Elastic constant C13 and shear modulus computed for crystals that contain arsenic

Here are 16 crystals that contain arsenic with their elastic constant C13 and shear modulus. The values were calculated with MACE-MPA-0, using MACE 0.3.16. I should add that the mean atomic mass was not calculated in the runs. You get it from the formula alone.

| crystal | structure | mean atomic mass (u) | C13 (GPa) | shear modulus (GPa) |
|---|---|---|---|---|
| Gd2AsO2 | I4/mmm | 84.28 | 51 | 13.76 |
| In3SbAs2 | P3m1 | 102.68 | 29 | 18.04 |
| Mg4As2Te | P4/mmm | 53.52 | 23 | 18.86 |
| BeCdSn2As4 | I-42m | 82.32 | 48 | 22.03 |
| Al2In5As5P2 | R3m | 76.04 | 37 | 24.88 |
| Ga5Sb4As | I-4 | 91.06 | 38 | 26.29 |
| BaCo2SbAsO8 | R3 | 44.61 | 33 | 27.34 |
| Al3In2As3P2 | R3m | 59.73 | 42 | 30.11 |
| Al2Ga6SbAs7 | P3m1 | 69.91 | 36 | 30.72 |
| Ga2AsN | P3m1 | 57.09 | 53 | 32.86 |
| Ni2SbAs | P-6m2 | 78.52 | 74 | 49.33 |
| CrFeAs | P4/nmm | 60.92 | 125 | 51.49 |
| Al2Ga2AsN3 | R3m | 38.79 | 91 | 54.49 |
| Sc2AsS | R-3m | 49.22 | 52 | 61.29 |
| Hf5As4C | R-3m | 120.41 | 116 | 73.57 |
| Sr2VAsO6 | P4/mmm | 39.71 | 103 | 76.78 |

There is a tendency for a higher shear modulus to go with a higher elastic constant C13. It is a tendency, not a strict rule. The tendency does not hold for BaCo2SbAsO8 and Gd2AsO2. Although BaCo2SbAsO8 has a higher shear modulus (27.34 GPa against 13.76 GPa), its elastic constant C13 (33 GPa) is lower than that of Gd2AsO2 (51 GPa).